# Table: minimum direct gap and surface energy for films that contain tin

This table holds the minimum direct gap and surface energy for 12 films that contain tin. None of it is measured: the numbers were computed with PBEsol, using SIESTA.

| crystal | crystal structure | film | minimum direct gap (eV) | surface energy (J/m²) |
|---|---|---|---|---|
| Ge3SnTe4(010) | Cm | 4.2 Å | 0.51 | 0.3 |
| Ca2ZrSnS6(010) | P2_1/c | 10.5 Å | 0.87 | 0.6 |
| Ge3Sn2Te3S2(010) | Cm | 4.1 Å | 1.06 | 0.3 |
| Cs2SnBrCl5(100) | I4mm | 14.8 Å | 2.26 | 0.1 |
| MgSnO2(010) | P2_1/m | 3.6 Å | 1.71 | 0.8 |
| MgSnSb2(11-20) | R3m | 4.6 Å | 0.91 | 0.4 |
| SnPb2Te2Se(10-10) | P-3m1 | 11.5 Å | 0.41 | 0.5 |
| Cs2SnI4Br2(110) | Imm2 | 13.2 Å | 0.48 | 0.1 |
| Si3SnC4(11-20) | P3m1 | 8.0 Å | 0.38 | 2.3 |
| HfSnO4(010) | Cmmm | 6.8 Å | 2.59 | 1.1 |
| Sn2SeS(11-20) | R-3m | 8.3 Å | 0.82 | 0.4 |
| SnPb4Se5(11-20) | R-3m | 4.3 Å | 1.43 | 0.3 |

We see no clear connection between the minimum direct gap and the surface energy in these crystals.